# Calculated Young's modulus, elastic constant C44 and volume per atom for crystals that contain titanium

Here we have 7 crystals that contain titanium, and for each one the table lists the Young's modulus, elastic constant C44 and volume per atom, which we calculated with LDA in VASP 6.6.1.

| crystal | Young's modulus (GPa) | C44 (GPa) | volume per atom (Å³) |
|---|---|---|---|
| Ca2ZrTiS2O4 (I4mm) | 117.98 | 29.24 | 15.7 |
| TiZn (CsCl type) | 157.34 | 112.64 | 14.4 |
| TiNiGe (half-Heusler) | 238.76 | 102.92 | 14.3 |
| TiZn3 (Cu3Au type) | 141.98 | 90.23 | 13.8 |
| SrTi2SnO6 (Fm-3m) | 281.17 | 104.98 | 11.6 |
| CaTiO3 (cubic perovskite) | 295.25 | 100.50 | 11.1 |
| TiGeO3 (cubic perovskite) | 244.03 | 78.06 | 11.1 |

There's a tendency here in the other direction. Where the volume per atom is larger, the Young's modulus is usually lower. Against the trend, TiZn has a larger volume per atom than TiZn3, 14.4 Å³ against 13.8 Å³, and a Young's modulus that is higher, 157.34 GPa against 141.98 GPa. If you look at TiZn and TiNiGe, the volume per atom is close, 14.4 Å³ versus 14.3 Å³, but the Young's modulus is 157.34 GPa versus 238.76 GPa, which is a clear difference.